The table lists 6 point defects in crystals that contain lithium with their maximum atomic spin moment and maximum gap near the Fermi level. All values were calculated with r2SCAN+D4 in the unnamed code.

```json
[
  {"crystal": "Li2O", "crystal structure": "antifluorite", "defect": "Hg-doped, cell of 48 atoms", "max. spin moment of an atom (μB)": 0.146, "max. gap near the Fermi level (eV)": 2.284},
  {"crystal": "Li4HN", "crystal structure": "I4_1/a", "defect": "C-doped, cell of 60 atoms", "max. spin moment of an atom (μB)": 0.483, "max. gap near the Fermi level (eV)": 1.000},
  {"crystal": "LiO", "crystal structure": "P6_3/mmc", "defect": "Be-doped, cell of 32 atoms", "max. spin moment of an atom (μB)": 0.406, "max. gap near the Fermi level (eV)": 1.832},
  {"crystal": "LiHO", "crystal structure": "P4/nmm", "defect": "Li vacancy, cell of 47 atoms", "max. spin moment of an atom (μB)": 0.072, "max. gap near the Fermi level (eV)": 4.908},
  {"crystal": "NaLiAsPN4", "crystal structure": "I-4", "defect": "Li vacancy, cell of 31 atoms", "max. spin moment of an atom (μB)": 0.100, "max. gap near the Fermi level (eV)": 4.463},
  {"crystal": "LiC2O2", "crystal structure": "C2/m", "defect": "P-doped, cell of 50 atoms", "max. spin moment of an atom (μB)": 0.138, "max. gap near the Fermi level (eV)": 1.160}
]
```

The largest maximum gap near the Fermi level in the table belongs to the Li vacancy in LiHO, at 4.908 eV. The smallest belongs to C-doped Li4HN, at 1.000 eV. Crystals with a larger maximum gap near the Fermi level mostly have a smaller maximum atomic spin moment. This is a tendency, and exceptions occur. Hg-doped Li2O and P-doped LiC2O2 go against this tendency. Hg-doped Li2O has the larger maximum gap near the Fermi level of the two (2.284 eV against 1.160 eV). Yet its maximum atomic spin moment is larger (0.146 μB against 0.138 μB).